Single layers: ionisation energy and electron affinity

The following table brings together 14 single layers, with ionisation energy and electron affinity for each, as calculated with revTPSS in the program VASP 6.6.1. Before these calculations, the crystal structures had been relaxed with a different method, PBEsol.

| crystal | ionisation energy (eV) | electron affinity (eV) |
|---|---|---|
| BiSbS3 | 6.315 | 5.0 |
| GeSnSe2 | 4.369 | 3.3 |
| GaS | 6.357 | 3.8 |
| Al2PN | 4.556 | 3.5 |
| GaSe | 5.933 | 3.6 |
| InSbS3 | 6.034 | 4.5 |
| AlN | 5.364 | 2.2 |
| AlP | 5.410 | 2.8 |
| GaTe | 5.378 | 3.7 |
| As2Se3 | 5.253 | 3.7 |
| HfSnS4 | 6.599 | 6.2 |
| Al4PN3 | 4.925 | 3.1 |
| YSbS3 | 6.186 | 4.3 |
| AuBr | 5.929 | 5.5 |

There is a general trend linking the two properties. Crystals whose ionisation energy is higher mostly have an electron affinity that is larger too. GaS and AuBr go against the tendency: GaS has the higher ionisation energy of the two (6.357 eV against 5.929 eV), while its electron affinity is smaller (3.8 eV against 5.5 eV). Likewise, the ionisation energy of AlN is higher than that of GeSnSe2, 5.364 eV against 4.369 eV, and still its electron affinity is smaller, with 2.2 eV for AlN compared with 3.3 eV for GeSnSe2.